The table lists product of resistivity and mean free path, formation energy and basal-plane Drude plasma energy for 15 crystals that contain platinum, calculated with PBE in VASP. The mean atomic mass depends only on the formula of a crystal and is therefore not part of the calculated results.

```
crystal            mean atomic mass (u)  resistivity × mean free path (×10⁻¹⁶ Ω m²)  formation energy (eV/atom)  basal-plane Drude plasma energy (eV)
MnFe2Pt (P3m1)                    90.43                                       6.877                       0.180                                   5.0
CuAgPtIr (P3m1)                  139.68                                       8.152                       0.148                                   5.5
NiAg2Pt (P3m1)                   117.38                                      10.172                       0.077                                   5.9
Ni2CuPt (P-6m2)                   94.00                                       7.258                       0.045                                   6.2
PtRu4 (I4/mmm)                   119.87                                       5.554                       0.041                                   8.1
PtRu2 (CdI2 type)                132.41                                       4.739                       0.022                                   8.6
CoNi2Pt (R-3m)                    92.85                                       5.914                       0.011                                   7.0
FeCoPt (P3m1)                    103.29                                       7.317                      -0.014                                   6.2
CuPt (I4_1/amd)                  129.31                                      13.019                      -0.098                                   4.2
AlCoCuPt (P4mm)                   86.14                                      10.978                      -0.250                                   4.6
TiPtRuW (P4mm)                   131.96                                      11.151                      -0.300                                   4.6
PtSb (NiAs type)                 158.42                                      10.575                      -0.413                                   6.5
Al2Ni2CuPt (P4mm)                 71.66                                      10.052                      -0.446                                   5.5
NiPtSi (P3m1)                     93.95                                      11.782                      -0.537                                   5.3
AlCuPt2 (P4/mmm)                 120.17                                      21.564                      -0.702                                   3.6
```

The product of resistivity and mean free path ranges from 4.739 ×10⁻¹⁶ Ω m² for PtRu2 to 21.564 ×10⁻¹⁶ Ω m² for AlCuPt2. On the whole, basal-plane Drude plasma energy and product of resistivity and mean free path move in opposite directions here: where the basal-plane Drude plasma energy is higher, the product of resistivity and mean free path is mostly smaller. A departure from this pattern is seen for PtSb and MnFe2Pt. Their basal-plane Drude plasma energies are 6.5 eV and 5.0 eV, so PtSb has the higher basal-plane Drude plasma energy, but the products of resistivity and mean free path are 10.575 ×10⁻¹⁶ Ω m² and 6.877 ×10⁻¹⁶ Ω m², so the product of resistivity and mean free path of PtSb is larger. Among the 3 crystals that contain aluminium, the product of resistivity and mean free path averages 14.198 ×10⁻¹⁶ Ω m². For the remaining crystals, the average is 8.543 ×10⁻¹⁶ Ω m².